# Density and volume per atom of crystals of space group I4/mmm

The table lists the density and volume per atom of 9 crystals of space group I4/mmm, calculated with PBEsol in the unnamed code. Unlike the other columns, the mean atomic mass was obtained from the formula alone.

| crystal | density (g/cm³) | mean atomic mass (u) | volume per atom (Å³) |
|---|---|---|---|
| Ca3V2O7 | 4.13 | 27.84 | 11.18 |
| NbNi2Si2 | 6.99 | 53.29 | 12.66 |
| V2Mo | 8.03 | 65.94 | 13.64 |
| Ti2Mo | 6.67 | 63.89 | 15.90 |
| AgAu2 | 16.36 | 167.27 | 16.98 |
| Ga | 6.53 | 69.72 | 17.72 |
| LaPt2Si2 | 10.85 | 117.05 | 17.91 |
| Nb8Sn | 8.86 | 95.77 | 17.94 |
| Hf2Mo | 13.11 | 150.98 | 19.12 |

Crystals with a larger volume per atom mostly had a higher mean atomic mass as well. Nb8Sn was an exception when compared with AgAu2. Its volume per atom was larger, 17.94 Å³ against 16.98 Å³, and yet its mean atomic mass was lower, 95.77 u against 167.27 u.